Table: mean nearest-neighbour distance, density and formation energy for crystals of space group P-6m2

Below are 8 crystals of space group P-6m2 with their mean nearest-neighbour distance, density and formation energy. The values were calculated with PBEsol, using Quantum ESPRESSO 7.5. Unlike the other columns, the mean atomic mass follows directly from the formula.

| crystal | mean nearest-neighbour distance (Å) | mean atomic mass (u) | density (g/cm³) | formation energy (eV/atom) |
|---|---|---|---|---|
| ScV2IN2 | 2.13 | 50.29 | 6.161 | -0.9029 |
| Co3Si2 | 2.25 | 46.59 | 6.738 | -0.3787 |
| YNbN2 | 2.26 | 52.46 | 7.234 | -1.5100 |
| TiCo6Si5Ge | 2.34 | 47.27 | 6.786 | -0.5821 |
| TaNbCo4 | 2.47 | 84.93 | 11.549 | -0.2018 |
| Cd3N | 2.52 | 87.81 | 8.372 | 0.4990 |
| Y4AsPS3 | 2.71 | 61.97 | 4.276 | -1.6497 |
| Ba2TlPCl2 | 3.17 | 96.82 | 4.802 | -1.3804 |

The density is highest for TaNbCo4 (11.549 g/cm³) and lowest for Y4AsPS3 (4.276 g/cm³). As a tendency, a higher formation energy goes with a higher density. Compare ScV2IN2 with YNbN2: formation energy -0.9029 eV/atom against -1.5100 eV/atom, density 6.161 g/cm³ against 7.234 g/cm³. The formation energy of ScV2IN2 is higher, and still its density is lower. The 3 crystals that contain cobalt have a mean density of 8.358 g/cm³. For the others the mean is 6.169 g/cm³.